Exercise on crystals that contain copper: density of states at the Fermi level and volume per atom

For this exercise we calculated the density of states at the Fermi level and volume per atom of 8 crystals that contain copper with PBE, using SIESTA, and collected the results in the table.

```
crystal                    DOS at the Fermi level (states/eV per atom)  volume per atom (Å³)
Ba2CuTe3 (P-6)                                                     1.5                 47.97
MgCuSe2 (P3m1)                                                     0.6                 24.66
Cu2Ru (antifluorite)                                               0.6                 15.78
CuRh (WC type)                                                     1.7                 13.33
AlNiCu (P3m1)                                                      0.5                 12.52
MgZn2CuO4 (P-42m)                                                  0.8                 12.33
Ta2CuHgO6 (R32)                                                    0.2                 12.28
ZnCuH3 (cubic perovskite)                                          0.2                  8.68
```

Crystals with a higher density of states at the Fermi level mostly have a larger volume per atom as well, although this is a tendency rather than a strict rule. CuRh and MgCuSe2 go against this. The density of states at the Fermi level is higher for CuRh (1.7 states/eV per atom) than for MgCuSe2 (0.6 states/eV per atom), whereas the volume per atom of CuRh, 13.33 Å³, is smaller than that of MgCuSe2, 24.66 Å³.